Calculated lattice parameter a and elastic constant C12 for crystals with the rock-salt structure

For 6 crystals with the rock-salt structure, the lattice parameter a and elastic constant C12 given here were computed with PW91, using GPAW 26.7.0.

| crystal | a (Å) | C12 (GPa) |
|---|---|---|
| SnTe | 6.3940 | 3.71 |
| SnSe | 6.0488 | 12.01 |
| SnS | 5.8318 | 16.44 |
| YSe | 5.7602 | 21.88 |
| BiSe | 6.1552 | 29.79 |
| MgO | 4.2480 | 91.11 |

The lattice parameter a and the elastic constant C12 largely move against each other, and a lower elastic constant C12 is found mostly among the crystals whose lattice parameter a is larger. Among the crystals that break the pattern are BiSe and SnS, where a larger lattice parameter a for BiSe (6.1552 Å against 5.8318 Å) goes with a higher elastic constant C12 (29.79 GPa against 16.44 GPa). Replacing one element by the next one down its group raises the lattice parameter a at every step: SnS 5.8318 Å, SnSe 6.0488 Å, SnTe 6.3940 Å. Taking only the 3 crystals that contain tin, the lattice parameter a averages 6.0915 Å, whereas the others average 5.3878 Å. No crystal here exceeds SnTe in lattice parameter a, and none falls below MgO, whose value of 4.2480 Å compares with 6.3940 Å for SnTe.